# Calculated density of states near the Fermi level, mean nearest-neighbour distance and band gap of crystals that contain aluminium

We report calculated density of states near the Fermi level, mean nearest-neighbour distance and band gap for 8 crystals that contain aluminium. Calculations used r2SCAN in the unnamed plane-wave code.

| crystal | structure | DOS within 0.2 eV of the Fermi level (states/eV per atom) | mean nearest-neighbour distance (Å) | band gap (eV) |
|---|---|---|---|---|
| AlWO4 | Cmmm | 0.16 | 1.8962 | 0.0 |
| Al4PN3 | P3m1 | 0.04 | 1.9431 | 0.0 |
| Al3AsN2 | I-4m2 | 0.05 | 2.0202 | 0.0 |
| AlNiCu | Imma | 0.48 | 2.4596 | 0.0 |
| Al6NiCuPt2 | P3m1 | 0.19 | 2.4662 | 0.0 |
| Al5Co2NiIr2 | P2/m | 0.39 | 2.4914 | 0.0 |
| AlCuPd2 | I4/mmm | 0.23 | 2.6192 | 0.0 |
| Al2Ge3 | Fmmm | 0.40 | 2.7368 | 0.0 |

Crystals with a higher density of states near the Fermi level tend to have a larger mean nearest-neighbour distance. Compared with AlCuPd2, AlNiCu has a higher density of states near the Fermi level (0.48 states/eV per atom against 0.23 states/eV per atom), while its mean nearest-neighbour distance is smaller (2.4596 Å against 2.6192 Å). Among the listed crystals, mean nearest-neighbour distance is largest for Al2Ge3 (2.7368 Å) and smallest for AlWO4 (1.8962 Å).